# Crystals of two elements: band gaps

We calculated the band gaps of 10 crystals of two elements with PBEsol, using the unnamed code, and the results are listed below. The mean atomic mass does not come out of the calculations but follows from the chemical formula.

| crystal | band gap (eV) | mean atomic mass (u) |
|---|---|---|
| GaSn15 (I-42m) | 0.00 | 116 |
| WSe2 (Fm-3m) | 0.00 | 114 |
| YRh2 (Fd-3m) | 0.00 | 98 |
| Hf3N4 (R-3m) | 0.98 | 84 |
| CdS (rock salt) | 0.13 | 72 |
| LaF2 (P1) | 0.00 | 59 |
| AlAs (Imm2) | 1.30 | 51 |
| OsO4 (C2/c) | 3.53 | 51 |
| NaCl (I4mm) | 4.91 | 29 |
| MgF2 (Pa-3) | 6.82 | 21 |

Crystals with a higher mean atomic mass tend to have a smaller band gap, though not in every case. Not every pair follows this. For Hf3N4 the mean atomic mass is 84 u and the band gap is 0.98 eV. For LaF2 they are 59 u and 0.00 eV. So the higher mean atomic mass here comes with the larger band gap.